**Elastic constant C13, maximum zone-centre phonon frequency without LO shift and shear modulus of crystals that contain aluminium**

The table lists the elastic constant C13, maximum zone-centre phonon frequency without LO shift and shear modulus of 13 crystals that contain aluminium, calculated with MACE-MPA-0 in MACE 0.3.16.

| crystal | C13 (GPa) | max. phonon at Γ, no LO shift (cm⁻¹) | shear modulus (GPa) |
|---|---|---|---|
| LuYAl2O6 (P4/mmm) | 111 | 807.47 | 136.4 |
| Lu2ScAlO6 (P-6m2) | 119 | 782.75 | 75.4 |
| AlCuO2 (R3m) | 81 | 781.63 | 32.8 |
| Sc2TiAlO6 (R32) | 90 | 754.86 | 45.1 |
| Sc2AlGa3N6 (P31m) | 86 | 675.65 | 67.5 |
| AlGaHgO4 (R3m) | 106 | 633.33 | 32.8 |
| YAlInN3 (P3m1) | 90 | 567.73 | 68.0 |
| AlIn3SbN3 (R3m) | 76 | 537.75 | 33.1 |
| AlIn2AsP2 (I-4m2) | 58 | 378.18 | 30.5 |
| ScAl2InS6 (R3) | 56 | 331.88 | 34.1 |
| AlNiCu (P3m1) | 87 | 309.65 | 48.4 |
| Al3Ag (P4/mmm) | 69 | 250.80 | 21.1 |
| ZnAlPt6 (P4/mmm) | 186 | 195.60 | 73.5 |

LuYAl2O6 tops the table in shear modulus with 136.4 GPa. Al3Ag sits at the bottom with 21.1 GPa. In general, where the elastic constant C13 is higher, the shear modulus is higher too. Compare AlGaHgO4 and Sc2AlGa3N6. The elastic constant C13 of AlGaHgO4 is higher, 106 GPa against 86 GPa, yet its shear modulus of 32.8 GPa is lower than the 67.5 GPa of Sc2AlGa3N6.